Calculated densities of 15 crystals of space group Fmmm (PBE, the unnamed code). The mean atomic mass requires no calculation, only the formula. With PBE, volumes usually come out a little above measured ones and densities a little below.

```
crystal   density (g/cm³)  mean atomic mass (u)
Li                   0.57                     7
Si2C                 2.87                    23
Na                   1.01                    23
Cl                   1.49                    35
Mg3SeS2              2.10                    36
Ga2SnO4              3.72                    46
HfSi2N2              7.30                    53
Co                   8.42                    59
WC                   9.98                    98
BaCd3Se4             3.91                    99
W2MoGe6             10.76                   100
Ba                   3.60                   137
Ta2W                17.32                   182
W                   18.91                   184
Os                  17.07                   190
```

W has the highest density (18.91 g/cm³), Li the lowest density (0.57 g/cm³). On the whole, the density is higher where the mean atomic mass is higher.

Ba is an exception: its mean atomic mass is higher than that of Co (137 u against 59 u), yet its density is lower (3.60 g/cm³ against 8.42 g/cm³). Ba has heavier atoms yet is less dense than Co, because they take up more room: 63.4 Å³ per atom against 11.6 Å³. The mean density is 14.24 g/cm³ among the 4 crystals that contain tungsten and 4.73 g/cm³ among the others.